I calculated the change in volume per atom, distance to the site's neighbours and maximum gap near the Fermi level of 12 aluminium-doped crystals with r2SCAN. The program used was VASP 6.6.1. The results are collected in the table.

| crystal | crystal structure | defect | change in volume (%) | mean distance to neighbours (Å) | max. gap near the Fermi level (eV) |
|---|---|---|---|---|---|
| Zn4GeSnO8 | F-43m | Al-doped, cell of 28 atoms | −0.411 | 1.9426 | 1.4 |
| HfZn2SnO6 | R3 | Al-doped, cell of 40 atoms | −0.197 | 1.8835 | 3.0 |
| ZrC | P6_3mc | Al-doped, cell of 36 atoms | −1.376 | 2.0986 | 0.9 |
| ZnCdHgTe3 | P3m1 | Al-doped, cell of 24 atoms | −0.282 | 2.6631 | 0.5 |
| CaMgC2O6 | R-3 | Al-doped, cell of 40 atoms | 1.893 | 1.7251 | 4.8 |
| MgZn2O3 | P2_1/m | Al-doped, cell of 24 atoms | 1.324 | 1.9651 | 2.2 |
| CdS | wurtzite | Al-doped, cell of 36 atoms | −0.492 | 2.2933 | 1.6 |
| Sn4Se3S5 | R3m | Al-doped, cell of 24 atoms | −2.298 | 2.5303 | 0.7 |
| Si2GeSn | P-4m2 | Al-doped, cell of 32 atoms | 0.544 | 2.5466 | 0.2 |
| ZnSiN2 | R-3m | Al-doped, cell of 28 atoms | 0.375 | 2.1107 | 2.8 |
| MgZnCd2Se4 | Amm2 | Al-doped, cell of 32 atoms | 0.461 | 2.4269 | 1.5 |
| Si7Ge4Sn | Cm | Al-doped, cell of 36 atoms | 0.374 | 2.4293 | 0.3 |

The columns for maximum gap near the Fermi level and distance to the site's neighbours show a trend. The distance to the site's neighbours mostly decreases as the maximum gap near the Fermi level increases. Comparing Al-doped ZnSiN2 and Al-doped Zn4GeSnO8 shows an exception. The maximum gap near the Fermi level is larger for Al-doped ZnSiN2 (2.8 eV) than for Al-doped Zn4GeSnO8 (1.4 eV). The distance to the site's neighbours, however, is larger for Al-doped ZnSiN2 (2.1107 Å) than for Al-doped Zn4GeSnO8 (1.9426 Å).